For 6 crystals of space group P6_222, the band gaps were calculated with G0W0@PBE in VASP 6.6.1. The results are listed in the table below. The structures used here come from an earlier relaxation with PBE. The mean atomic mass follows from the formula of each crystal and therefore does not depend on the calculations.

```
crystal,band gap (eV),mean atomic mass (u)
CO2,9.08,14.7
BeF2,12.62,15.7
TiO2,5.50,26.6
GeO2,5.78,34.9
CrSi2,0.45,36.1
ZnTe,0.85,96.5
```

The band gap is largest for BeF2 (12.62 eV) and smallest for CrSi2 (0.45 eV). With some exceptions, the crystals with larger band gaps are those with lower mean atomic masses. Compare BeF2 (band gap 12.62 eV, mean atomic mass 15.7 u) with CO2 (band gap 9.08 eV, mean atomic mass 14.7 u). The band gap is larger for BeF2, but the mean atomic mass is higher, contrary to the tendency.